## Table of electron affinity, band gap and ionisation energy for films with (11-20) faces

For 12 films with (11-20) faces, electron affinity, band gap and ionisation energy were computed using LDA in CP2K, and the results are collected below. The crystal structures were relaxed beforehand with PBE.

\begin{tabular}{lrrrrr}
\hline
crystal & crystal structure & film & electron affinity (eV) & band gap (eV) & ionisation energy (eV) \\
\hline
Al2GaInN4(11-20) & P3m1 & 8.1 Å & 4.5 & 1.25 & 5.8 \\
GaInAs2(11-20) & P3m1 & 8.4 Å & 4.2 & 1.05 & 5.2 \\
MgSiN2(11-20) & P3m1 & 4.7 Å & 4.0 & 1.49 & 5.5 \\
CdSnTe3(11-20) & R3m & 6.5 Å & 5.0 & 0.24 & 5.2 \\
Al4GaAs5(11-20) & R3m & 4.1 Å & 3.8 & 1.85 & 5.6 \\
Al2AsP(11-20) & P3m1 & 5.9 Å & 4.6 & 1.06 & 5.7 \\
Y2O3(11-20) & P-3m1 & 11.0 Å & 1.9 & 2.83 & 4.7 \\
In5As4N(11-20) & R3m & 4.2 Å & 4.0 & 1.36 & 5.4 \\
YAlO3(11-20) & R-3c & 10.6 Å & 3.0 & 3.87 & 6.8 \\
Tl3ICl2(11-20) & P-6m2 & 9.2 Å & 3.2 & 2.42 & 5.6 \\
AlP(11-20) & wurtzite & 11.7 Å & 4.1 & 1.84 & 5.9 \\
Cs6IClO2(11-20) & P-6m2 & 8.1 Å & 1.4 & 1.15 & 2.6 \\
\hline
\end{tabular}

Of all entries, YAlO3(11-20) has the largest band gap (3.87 eV) and CdSnTe3(11-20) the smallest (0.24 eV). Broadly, where the band gap is larger, the electron affinity is smaller. Compare Al4GaAs5(11-20) with Cs6IClO2(11-20). The band gap of Al4GaAs5(11-20) is 1.85 eV, that of Cs6IClO2(11-20) 1.15 eV, and yet the electron affinity of Al4GaAs5(11-20) (3.8 eV) is larger than that of Cs6IClO2(11-20) (1.4 eV). Averaged over the 3 crystals that contain oxygen, the band gap is 2.62 eV, against 1.40 eV for the rest.